## Films with (100) faces that contain oxygen: band gap and ionisation energy

We calculate the band gap and ionisation energy of 10 films with (100) faces that contain oxygen with PBE in GPAW, and the following table reports the results. The geometries rest on PBEsol, with which we relax each crystal before the calculations reported here.

```json
[
  {"crystal": "GeO2(100)", "crystal structure": "P4_12_12", "film": "5.0 Å", "band gap (eV)": 3.6, "ionisation energy (eV)": 8.39},
  {"crystal": "Ti4SeO7(100)", "crystal structure": "–", "film": "12 Å, Se at the surface", "band gap (eV)": 1.2, "ionisation energy (eV)": 6.47},
  {"crystal": "GeSnO4(100)", "crystal structure": "P-42_1m", "film": "4.6 Å", "band gap (eV)": 2.5, "ionisation energy (eV)": 8.22},
  {"crystal": "TiWO4(100)", "crystal structure": "Imm2", "film": "8.0 Å", "band gap (eV)": 0.3, "ionisation energy (eV)": 3.65},
  {"crystal": "ZnSiO3(100)", "crystal structure": "C2/m", "film": "11.8 Å", "band gap (eV)": 1.6, "ionisation energy (eV)": 6.35},
  {"crystal": "AlGaO3(100)", "crystal structure": "C2/m", "film": "17.5 Å", "band gap (eV)": 3.3, "ionisation energy (eV)": 6.82},
  {"crystal": "ZrSiO4(100)", "crystal structure": "I-4m2", "film": "3.7 Å", "band gap (eV)": 3.8, "ionisation energy (eV)": 7.31},
  {"crystal": "Y2Si3N4O3(100)", "crystal structure": "P-42_1m", "film": "7.6 Å", "band gap (eV)": 1.4, "ionisation energy (eV)": 4.40},
  {"crystal": "ScGa2InO6(100)", "crystal structure": "–", "film": "13 Å, Sc at the surface", "band gap (eV)": 2.5, "ionisation energy (eV)": 6.41},
  {"crystal": "ZrHfO4(100)", "crystal structure": "P2_1", "film": "5.0 Å", "band gap (eV)": 3.4, "ionisation energy (eV)": 7.40}
]
```

The table shows a general tendency for the ionisation energy to rise as the band gap rises. One exception concerns ZnSiO3(100) and Ti4SeO7(100): ZnSiO3(100) has the larger band gap, 1.6 eV compared with 1.2 eV, but its ionisation energy, 6.35 eV, is lower than the 6.47 eV of Ti4SeO7(100). Another exception involves ZrSiO4(100) and GeSnO4(100). Although ZrSiO4(100) has the larger band gap of the two, 3.8 eV compared with 2.5 eV, its ionisation energy (7.31 eV) is lower than that of GeSnO4(100) (8.22 eV).